This table gives calculated volume per atom and density of states near the Fermi level for 16 crystals of space group Pm. All values come from PBE calculations that we run in CP2K.

| crystal | volume per atom (Å³) | DOS within 0.2 eV of the Fermi level (states/eV per atom) |
|---|---|---|
| Ga3InAs2N2 | 18.688 | 0.129 |
| PdIr3Si3Ge | 15.044 | 0.250 |
| Pt4SiGe3 | 16.600 | 0.257 |
| Pd4Si3Ge | 15.518 | 0.260 |
| PtIr3Si3Ge | 15.052 | 0.277 |
| Zr2HfTiSi4 | 16.980 | 0.278 |
| NiPd3Si2Ge2 | 15.316 | 0.284 |
| NiPt3Si2Ge2 | 15.459 | 0.300 |
| CoPd3Si3Ge | 14.680 | 0.305 |
| NiPd2IrGe4 | 15.908 | 0.315 |
| In3Ag2AuSn2 | 24.700 | 0.356 |
| NiAg2Sn | 17.896 | 0.421 |
| Hf3NiSi4 | 16.368 | 0.498 |
| Hf2TiNiSi4 | 15.378 | 0.528 |
| Ti3WSi4 | 14.681 | 0.572 |
| Ti3NbSi3Ge | 15.435 | 0.607 |

The volume per atom does not follow the density of states near the Fermi level in any clear way here. At 24.700 Å³, the volume per atom of In3Ag2AuSn2 is the largest volume per atom in the table. The smallest volume per atom belongs to CoPd3Si3Ge, with 14.680 Å³.

Calculations of this kind do not show whether all of these crystals can be made, and some of them exist only on paper.